### The bulk modulus and Young's modulus of crystals that contain titanium

The table below lists the bulk modulus and Young's modulus of 18 crystals that contain titanium, all calculated with PET-MAD-S 1.6 in UPET.

| crystal | structure | bulk modulus (GPa) | Young's modulus (GPa) |
|---|---|---|---|
| TiMo3N4 | P-6m2 | 258.67 | 424.4 |
| Hf2TiC3 | Cmmm | 222.75 | 420.4 |
| TiVCN | P4/mmm | 248.13 | 371.7 |
| Hf3TiN4 | Cmmm | 229.65 | 342.3 |
| HfTiNbN3 | P3m1 | 228.74 | 320.7 |
| TiIr4RuW2 | Pmm2 | 258.09 | 313.0 |
| TiInN2 | P4/mmm | 217.25 | 304.3 |
| TiAl3N4 | P-43m | 199.29 | 296.7 |
| Ti3W2Si3 | P6_3/mcm | 182.78 | 260.9 |
| TiW4 | Fmmm | 202.03 | 243.7 |
| HfTi2VSi4Ge4 | C222 | 128.98 | 231.0 |
| Hf2Ti2Si3Ge | Pm | 134.64 | 215.5 |
| Ti2W5 | Fmmm | 192.80 | 191.8 |
| TiTaSi2 | Immm | 149.54 | 189.1 |
| Ti2N | R-3m | 166.77 | 176.1 |
| Li8TiO6 | P6_3cm | 81.49 | 140.2 |
| TiMoN2 | R3m | 216.44 | 106.9 |
| Cs2TiAg2Se4 | P4_2/mcm | 24.39 | 33.9 |

The highest bulk modulus in the table belongs to TiMo3N4 (258.67 GPa), the lowest to Cs2TiAg2Se4 (24.39 GPa). A higher Young's modulus mostly goes together with a higher bulk modulus in this table, although some crystals depart from this. The tendency does not hold for HfTi2VSi4Ge4 and TiMoN2. Here the crystal with the higher Young's modulus, HfTi2VSi4Ge4 (231.0 GPa against 106.9 GPa), has the lower bulk modulus: 128.98 GPa against 216.44 GPa. The same kind of exception appears when Hf2TiC3 is set beside TiIr4RuW2. Here Hf2TiC3 has the higher Young's modulus (420.4 GPa, compared with 313.0 GPa), and yet its bulk modulus is lower (222.75 GPa, compared with 258.09 GPa). Averaged over the 8 crystals that contain nitrogen, the bulk modulus comes to 220.62 GPa, compared with 157.75 GPa for the rest.